## Calculated outward shift of the neighbours, gap between filled and empty levels and maximum shift of a host atom of point defects in crystals that contain titanium

Listed here are 6 point defects in crystals that contain titanium together with their outward shift of the neighbours, gap between filled and empty levels and maximum shift of a host atom, as calculated in the unnamed plane-wave code at the rVV10 level.

```
crystal,crystal structure,defect,mean outward shift of neighbours (Å),gap between filled and empty levels (eV),max. shift of a host atom (Å)
Ti2Sn3Se4S6,P3m1,"Se-on-S antisite (site 4 of 6), cell of 45 atoms",0.0,0.156,0.046
ZrTiS4,P-3m1,"Zr-on-Ti antisite, cell of 24 atoms",0.1,0.273,0.092
Zr3TiSe3S5,P3m1,"Ti-on-Zr antisite (site 3 of 3), cell of 36 atoms",-0.1,0.246,0.114
Ti2Sn3Se2S8,P3m1,"Sn-on-Ti antisite (site 2 of 2), cell of 45 atoms",0.1,0.000,0.136
TiSnSeS3,P3m1,"Ti-on-Sn antisite (next to 6 S), cell of 36 atoms",-0.1,0.000,0.165
TiSnSe4,P3m1,"Se vacancy (site 2 of 4), cell of 23 atoms",0.0,0.000,0.264
```

Crystals with a larger maximum shift of a host atom generally have a smaller gap between filled and empty levels, though not without exception. Compare the Zr-on-Ti antisite in ZrTiS4 and the Se-on-S antisite in Ti2Sn3Se4S6: the maximum shift of a host atom is larger for the Zr-on-Ti antisite in ZrTiS4 (0.092 Å as opposed to 0.046 Å), yet the gap between filled and empty levels of the Zr-on-Ti antisite in ZrTiS4 is larger, at 0.273 eV against 0.156 eV.